Listed below are the maximum gap near the Fermi level, defect formation energy and maximum atomic spin moment of 7 point defects in crystals that contain niobium, as calculated using PBE and the VASP 6.6.1 code.

| crystal | crystal structure | defect | max. gap near the Fermi level (eV) | defect formation energy (eV) | max. spin moment of an atom (μB) |
|---|---|---|---|---|---|
| NbTl3Se2S2 | Fmm2 | S-on-Tl antisite (6-fold site), cell of 32 atoms | 1.67 | 1.66 | 0.224 |
| LiNbMnO4 | P4_322 | Li-on-Mn antisite, cell of 28 atoms | 0.69 | -1.47 | 4.357 |
| TaNbB2O8 | I-4m2 | Ta-on-B antisite (site 2 of 2), cell of 48 atoms | 2.80 | 6.10 | 0.529 |
| LiNbO3 | R3c | Nb vacancy, cell of 39 atoms | 2.12 | 16.77 | 0.822 |
| Mg4NbAlO8 | I-4 | Mg vacancy, cell of 27 atoms | 3.44 | 7.91 | 0.592 |
| LiTaNbAgO6 | C2 | Nb interstitial, cell of 31 atoms | 1.17 | 1.87 | 0.441 |
| Lu2TaNbO8 | P2 | Ta-on-Lu antisite (site 1 of 2), cell of 24 atoms | 3.30 | 4.95 | 0.520 |

Of all entries, the Nb vacancy in LiNbO3 shows the highest defect formation energy, 16.77 eV, and the Li-on-Mn antisite in LiNbMnO4 the lowest, -1.47 eV. Crystals with a higher defect formation energy tend to have a larger maximum gap near the Fermi level as well. An exception is the Nb vacancy in LiNbO3: its defect formation energy (16.77 eV) is higher than that of the Ta-on-Lu antisite in Lu2TaNbO8 (4.95 eV), yet its maximum gap near the Fermi level (2.12 eV) is smaller than that of the Ta-on-Lu antisite in Lu2TaNbO8 (3.30 eV).

Only neutral defects are treated, and their energies are referenced to the pure elements, with which atoms are exchanged.